Computed Fermi velocity and density of states near the Fermi level for a set of crystals of space group R3m

In the table, 10 crystals of space group R3m are listed together with their Fermi velocity and density of states near the Fermi level, obtained from PBE calculations performed in CP2K. The crystal structures used here had previously been relaxed with r2SCAN. Mean atomic masses were derived from the formulas and are not outputs of the calculations.

```
crystal  mean atomic mass (u)  mean Fermi velocity (×10⁵ m/s)  DOS within 0.2 eV of the Fermi level (states/eV per atom)
ZrHfCN                     74                             8.5                                                       0.24
HfTaCN                     96                             7.7                                                       0.29
AgAuSeS                   104                             4.5                                                       0.83
HfVCN                      64                             3.9                                                       0.46
TaMoC2                     75                             3.7                                                       0.63
VMoC2                      43                             3.4                                                       0.69
MoGeC2                     48                             3.1                                                       0.38
MoSiC2                     37                             3.1                                                       0.38
TiMoC                      52                             2.6                                                       0.74
TiSiC2                     25                             1.8                                                       0.25
```

The lowest Fermi velocity was calculated for TiSiC2, 1.8 ×10⁵ m/s, whereas ZrHfCN reaches the highest Fermi velocity in the set, 8.5 ×10⁵ m/s. In general, the mean atomic mass is higher where the Fermi velocity is higher. A counterexample is ZrHfCN, whose Fermi velocity (8.5 ×10⁵ m/s) is higher than that of AgAuSeS (4.5 ×10⁵ m/s) but whose mean atomic mass (74 u) is lower than the value for AgAuSeS (104 u). For VMoC2 and TiMoC, the tendency is not followed either. VMoC2 is found to have the higher Fermi velocity of the two (3.4 ×10⁵ m/s and 2.6 ×10⁵ m/s, respectively), whereas the mean atomic mass calculated for VMoC2 (43 u) is lower than that calculated for TiMoC (52 u). Separating the 3 crystals that contain hafnium from the others gives mean Fermi velocities of 6.7 ×10⁵ m/s and 3.2 ×10⁵ m/s, respectively.